We calculated the minimum direct gaps of 11 crystals that contain chlorine with HSE06@PBE as implemented in GPAW, and the values are collected in the table. All crystal structures had been relaxed with r2SCAN before these calculations. The mean atomic mass in the table was obtained from the chemical formula and was not a result of the calculations.

| crystal | mean atomic mass (u) | minimum direct gap (eV) |
|---|---|---|
| GaCdS2Cl (P2/m) | 56.3 | 1.522 |
| SrAgSCl (P4/nmm) | 65.8 | 2.189 |
| Cs2Pb2Br3Cl3 (Pmm2) | 102.6 | 2.396 |
| Mg2Ge2N3Cl3 (R3) | 34.2 | 2.962 |
| K2SnCl6 (P4/mnc) | 45.5 | 4.066 |
| Ba2Cl2O (Cmmm) | 72.3 | 4.807 |
| Cs2Ca2Br3Cl3 (Pmm2) | 69.2 | 5.839 |
| TlClO4 (F-43m) | 50.6 | 6.418 |
| LaCl3 (P6_3/m) | 61.3 | 6.617 |
| YClO (P4/nmm) | 46.8 | 6.652 |
| BaCl2 (fluorite) | 69.4 | 6.929 |

The minimum direct gap was largest for BaCl2 (6.929 eV) and smallest for GaCdS2Cl (1.522 eV). A comparison of the mean atomic mass with the minimum direct gap revealed no systematic connection for these crystals. The 3 crystals that contain oxygen had a mean minimum direct gap of 5.959 eV, compared with 4.065 eV for the remainder.